### Calculated surface energy and mean nearest-neighbour distance of films with (11-20) faces that contain silicon

The values in this table come from SevenNet-l3i5 calculations in SevenNet and cover the surface energy and mean nearest-neighbour distance of 10 films with (11-20) faces that contain silicon.

```
crystal             crystal structure   film  surface energy (J/m²)  mean nearest-neighbour distance (Å)
Li2ZnSi3(11-20)                  P3m1  6.1 Å                   0.47                               2.4856
CoRuSi2Sb2(11-20)                 R3m  6.2 Å                   0.85                               2.4138
CoIrSi4(11-20)                   R-3m  7.7 Å                   1.32                               2.3302
CoNiSi4(11-20)                   R-3m  3.7 Å                   1.51                               2.2680
Ti2Co2NiSi4(11-20)               P3m1  3.7 Å                   1.69                               2.2437
FeCoSi4(11-20)                   R-3m  3.8 Å                   1.78                               2.2144
SiGe2C(11-20)                     R3m  8.8 Å                   0.76                               2.0911
Si2GeC(11-20)                     R3m  5.0 Å                   0.77                               2.0108
TiSiC2(11-20)                    P3m1  8.1 Å                   1.62                               1.8801
SiC3(11-20)                       R3m  7.1 Å                   1.00                               1.5982
```

Of all entries, Li2ZnSi3(11-20) reaches the largest mean nearest-neighbour distance (2.4856 Å), while SiC3(11-20) shows the smallest (1.5982 Å). Sorting by surface energy leaves the mean nearest-neighbour distance without a recognizable pattern.